Table of work function, surface energy and mean nearest-neighbour distance for films that contain silicon

For 16 films that contain silicon, work function, surface energy and mean nearest-neighbour distance were calculated with PBEsol using VASP. The results are listed below.

| crystal | crystal structure | film | work function (eV) | surface energy (J/m²) | mean nearest-neighbour distance (Å) |
|---|---|---|---|---|---|
| BaSi(100) | Cmcm | 7.4 Å | 3.090 | 0.88 | 2.87 |
| BaPtSi3(100) | I4mm | 8.8 Å | 3.721 | 0.99 | 2.59 |
| Ta2NbSi6(001) | C222 | 6.6 Å | 4.272 | 2.63 | 2.59 |
| Ta2WSi6(001) | C222 | 19.6 Å | 4.108 | 2.47 | 2.55 |
| SmRuSi(100) | P4/nmm | 4.2 Å | 3.358 | 1.54 | 2.50 |
| ZrTiSi2Ge2(100) | C2 | 4.4 Å | 4.162 | 1.49 | 2.49 |
| ZrTaIr2Si2(100) | Pmn2_1 | 3.9 Å | 4.177 | 2.59 | 2.48 |
| NdRh2Si2(100) | I4/mmm | 4.1 Å | 4.194 | 2.02 | 2.45 |
| BeOs2Si(110) | Heusler | 8.1 Å | 5.068 | 2.68 | 2.45 |
| ZrCuSi2(100) | P4/nmm | 7.3 Å | 4.389 | 2.13 | 2.44 |
| TiPdSi2(010) | Pmc2_1 | 14.3 Å | 4.722 | 1.57 | 2.43 |
| Ti2Ni2SiGe(010) | P2_1/m | 3.7 Å | 4.516 | 2.32 | 2.35 |
| VNiSi(110) | half-Heusler | 5.7 Å | 4.718 | 2.23 | 2.29 |
| Si4GeC(010) | Imm2 | 7.2 Å | 4.855 | 1.16 | 2.12 |
| Si2GeC(11-20) | R3m | 5.3 Å | 5.010 | 1.29 | 2.00 |
| MgSiN2(10-10) | R-3m | 5.7 Å | 5.080 | 3.72 | 1.88 |

Work function is largest for MgSiN2(10-10) (5.080 eV) and smallest for BaSi(100) (3.090 eV). Work function generally runs against mean nearest-neighbour distance: crystals whose mean nearest-neighbour distance is larger mostly have a smaller work function. BeOs2Si(110) and VNiSi(110) run against this tendency. BeOs2Si(110) has the larger mean nearest-neighbour distance, 2.45 Å against 2.29 Å, yet its work function is larger: 5.068 eV against 4.718 eV.